The table below covers 8 crystals of three elements. For each one it gives the volume per atom and density as I computed them with RPBE+D4 in VASP.

| crystal | structure | volume per atom (Å³) | density (g/cm³) |
|---|---|---|---|
| CsSnI3 | cubic perovskite | 48.35 | 4.34 |
| CsPbCl3 | cubic perovskite | 37.75 | 3.93 |
| Sr3SnO | Pm-3m | 27.78 | 4.75 |
| ZrBrN | Pmmn | 21.56 | 4.75 |
| BaZrO3 | cubic perovskite | 15.11 | 6.08 |
| KFeF3 | cubic perovskite | 14.79 | 3.41 |
| KTaO3 | cubic perovskite | 13.07 | 6.81 |
| LiAlH4 | P4/mmm | 10.19 | 1.03 |

The density ranges from 1.03 g/cm³ for LiAlH4 up to 6.81 g/cm³ for KTaO3. The density tells you little about the volume per atom in this table. I don't see a consistent pattern.

The relation is simple: density equals mean atomic mass over volume per atom, and with u and Å³ the conversion to g/cm³ is a factor of 1.6605. The 3 crystals that contain oxygen have a mean density of 5.88 g/cm³, the others one of 3.49 g/cm³.